Calculations with PBEsol, carried out in ABINIT 10.8.3, provided the volume per atom, density, formation energy and shear modulus of the 10 crystals of space group Pm-3m given in the table.

| crystal | volume per atom (Å³) | density (g/cm³) | formation energy (eV/atom) | shear modulus (GPa) |
|---|---|---|---|---|
| Ti4C3N | 9.73 | 5.150 | -1.232 | 208.44 |
| LuTi3N4 | 10.15 | 7.658 | -1.855 | 186.15 |
| Lu3TiN4 | 11.98 | 10.895 | -1.882 | 168.29 |
| Hf4O | 17.61 | 13.769 | -1.112 | 85.17 |
| Li3AuO | 11.90 | 6.526 | -1.173 | 36.37 |
| Na3AuO | 18.78 | 4.987 | -0.762 | 21.77 |
| Li4I3Cl | 23.80 | 3.872 | -1.463 | 16.32 |
| Ba3MgO | 33.61 | 4.469 | -1.036 | 13.52 |
| Ag4I3Br | 26.02 | 7.117 | -0.326 | 13.41 |
| Rb3AuO | 32.75 | 4.760 | -0.616 | 10.33 |

The shear modulus ranges from 10.33 GPa for Rb3AuO to 208.44 GPa for Ti4C3N. Where the shear modulus is higher, the volume per atom is mostly smaller. This trend is not followed by Lu3TiN4 and Li3AuO. For Lu3TiN4, the shear modulus is 168.29 GPa and the volume per atom is 11.98 Å³, while for Li3AuO they are 36.37 GPa and 11.90 Å³. Thus the shear modulus of Lu3TiN4 is higher, but its volume per atom is larger.